Table of densities of states near the Fermi level for crystals that contain tantalum

The table below lists densities of states near the Fermi level for 12 crystals that contain tantalum. These are calculated values, obtained with r2SCAN using the unnamed plane-wave code. The atomic positions and cell shapes were taken from a prior PBE+D3(BJ) relaxation. The mean atomic mass column comes from the chemical formula alone, not from the calculations.

```
crystal           mean atomic mass (u)  DOS within 0.2 eV of the Fermi level (states/eV per atom)
TaMoSe3S (P3m1)                   91.0                                                       0.42
TaS2 (P6_3/mmc)                   81.7                                                       0.72
TaMoSe4 (P-6m2)                   98.8                                                       0.40
TaWSeS3 (P3m1)                    90.0                                                       0.40
TaGaF5 (Immm)                     49.4                                                       0.66
TaSe2 (P6_3/mmc)                 113.0                                                       0.77
Ta2Se3S (P3m1)                   105.1                                                       0.73
TaSnSe4 (P2/m)                   102.6                                                       0.39
TaWSe3S (P3m1)                   105.6                                                       0.42
TaS2 (R3m)                        81.7                                                       0.52
TaGaTe4 (P2/m)                   126.8                                                       0.45
Ta2PdSe3S3 (Cm)                   89.0                                                       0.13
```

In this table there is no clear relation between the density of states near the Fermi level and the mean atomic mass. At the top end of the density of states near the Fermi level column sits TaSe2 with 0.77 states/eV per atom. At the bottom end sits Ta2PdSe3S3 with 0.13 states/eV per atom.